Defect formation energy and maximum atomic spin moment: values for point defects in crystals that contain oxygen

For each of 19 point defects in crystals that contain oxygen, the table records the defect formation energy and maximum atomic spin moment as calculated with PBEsol in Quantum ESPRESSO 7.5.

| crystal | crystal structure | defect | defect formation energy (eV) | max. spin moment of an atom (μB) |
|---|---|---|---|---|
| La5YO9 | P3m1 | La vacancy (site 3 of 5), cell of 44 atoms | 12.8 | 0.3 |
| YTaO4 | P2/c | Y vacancy, cell of 23 atoms | 14.9 | 0.5 |
| MgZnO2 | P-4m2 | Mg vacancy, cell of 31 atoms | 8.3 | 0.3 |
| SiO2 | P3_221 | Cu interstitial, cell of 28 atoms | 4.5 | 0.1 |
| Li3VCo2O6 | C2/m | O vacancy (next to 1 Co, 3 Li and 2 V), cell of 23 atoms | 4.4 | 1.2 |
| CaMgZnO3 | P3m1 | Zn vacancy, cell of 23 atoms | 5.6 | 0.4 |
| ZrHfO4 | I-4m2 | Zr vacancy, cell of 29 atoms | 18.1 | 0.5 |
| Sc2SnPbO6 | R3 | Sc vacancy (site 2 of 2), cell of 29 atoms | 9.7 | 0.1 |
| MgZnSi2O6 | R3 | F interstitial, cell of 41 atoms | 2.1 | 0.5 |
| Zn2SiO4 | I-42d | Zn vacancy, cell of 27 atoms | 6.4 | 0.2 |
| Ba2H3NO6 | P-62m | H vacancy, cell of 23 atoms | 3.1 | 0.9 |
| Na4SiO4 | P-1 | Na vacancy (site 1 of 4), cell of 35 atoms | 3.6 | 0.1 |
| BaPbO3 | Imma | Pb vacancy, cell of 29 atoms | 8.1 | 0.5 |
| Zn2Al3GaO8 | R-3m | Zn vacancy, cell of 27 atoms | 6.5 | 0.4 |
| CuPb2H4Cl2O4 | P4mm | Cl vacancy (4-fold site), cell of 25 atoms | 2.8 | 0.4 |
| Si2N2O | Cmc2_1 | N vacancy, cell of 29 atoms | 5.6 | 0.1 |
| CrHO2 | Cm | H interstitial, cell of 33 atoms | 1.9 | 2.6 |
| LaYNb2O8 | C2 | La-on-Nb antisite (site 1 of 2), cell of 24 atoms | 4.2 | 0.3 |
| ZnSnO3 | R32 | Sn vacancy, cell of 39 atoms | 9.9 | 0.3 |

Within this set, knowing the maximum atomic spin moment of a crystal says little about its defect formation energy. Crystals that contain hydrogen, 3 in number, show a mean defect formation energy of 2.6 eV, compared with 7.8 eV for the rest.

Defect energies are given for neutral defects, with atoms exchanged with the pure elements.